## Computed mean nearest-neighbour distance and density of crystals that contain aluminium

We calculated the mean nearest-neighbour distance and density of 8 crystals that contain aluminium with PET-OMat-S, using UPET, and the results are collected in the table. Unlike the other columns, the mean atomic mass needs no calculation beyond the chemical formula.

<table>
<tr><th>crystal</th><th>mean nearest-neighbour distance (Å)</th><th>mean atomic mass (u)</th><th>density (g/cm³)</th></tr>
<tr><td>LuAlO3 (R3m)</td><td>1.9346</td><td>49.99</td><td>7.256</td></tr>
<tr><td>Mg3Sc2Al3InO12 (Cm)</td><td>1.9510</td><td>26.22</td><td>3.876</td></tr>
<tr><td>YAl2N3 (Cmc2_1)</td><td>1.9600</td><td>30.82</td><td>4.055</td></tr>
<tr><td>AlGa4As3N2 (R3m)</td><td>2.1937</td><td>55.87</td><td>5.062</td></tr>
<tr><td>Al7Cu2Ru5 (P4/mmm)</td><td>2.5766</td><td>58.67</td><td>7.221</td></tr>
<tr><td>Ti3Al (Pmmn)</td><td>2.7947</td><td>42.65</td><td>4.220</td></tr>
<tr><td>NbAl (P4/mmm)</td><td>2.8360</td><td>59.94</td><td>5.859</td></tr>
<tr><td>MgAl3 (Cmmm)</td><td>2.9044</td><td>26.31</td><td>2.456</td></tr>
</table>

On the whole, crystals with a higher density also have a higher mean atomic mass, though the pattern is not without exceptions. One exception is LuAlO3 compared with NbAl. Although the density of LuAlO3 is higher, at 7.256 g/cm³ against 5.859 g/cm³, its mean atomic mass of 49.99 u is lower than the 59.94 u of NbAl. That NbAl is less dense than LuAlO3 despite its heavier atoms follows from the room they take up. The volume per atom is 17.0 Å³ for NbAl and 11.4 Å³ for LuAlO3, and since density is mean atomic mass divided by volume per atom, this accounts for the difference.